The volume per atom and density tabulated here were calculated for 11 crystals of space group R3m that contain nitrogen. The calculations used SevenNet-0 and were run in SevenNet. The mean atomic mass is not a calculated result but follows directly from the chemical formula.

```
crystal     mean atomic mass (u)  volume per atom (Å³)  density (g/cm³)
KCNO                          20                  20.7            1.629
Al5AsP2N2                     30                  16.6            2.994
GaAlN2                        31                  11.2            4.629
Ti5Nb2C3N4                    37                  10.2            5.993
YSc2Ga2N5                     39                  11.4            5.656
AlBSbN                        43                  14.1            5.107
ScAlIn2N4                     45                  11.6            6.404
GaInAsN                       68                  19.7            5.758
Ga2SbN                        69                  18.9            6.058
TaNbCN                        75                  11.2           11.075
Hf3TiC3N                      79                  11.8           11.169
```

Of the crystals listed, Hf3TiC3N has the highest density, at 11.169 g/cm³, and KCNO the lowest density, at 1.629 g/cm³. Taken as a whole, the table suggests that a higher mean atomic mass usually accompanies a higher density. Ti5Nb2C3N4 and AlBSbN illustrate an exception: the density of Ti5Nb2C3N4 (5.993 g/cm³) is higher than that of AlBSbN (5.107 g/cm³), but the mean atomic mass of Ti5Nb2C3N4 (37 u) is lower than that of AlBSbN (43 u). Volume per atom decides the comparison here. At 14.1 Å³ for AlBSbN and 10.2 Å³ for Ti5Nb2C3N4, it more than offsets the heavier atoms of AlBSbN, which is why AlBSbN is less dense. Although the density of Ti5Nb2C3N4 (5.993 g/cm³) is close to that of Ga2SbN (6.058 g/cm³), their mean atomic masses differ markedly: 37 u against 69 u.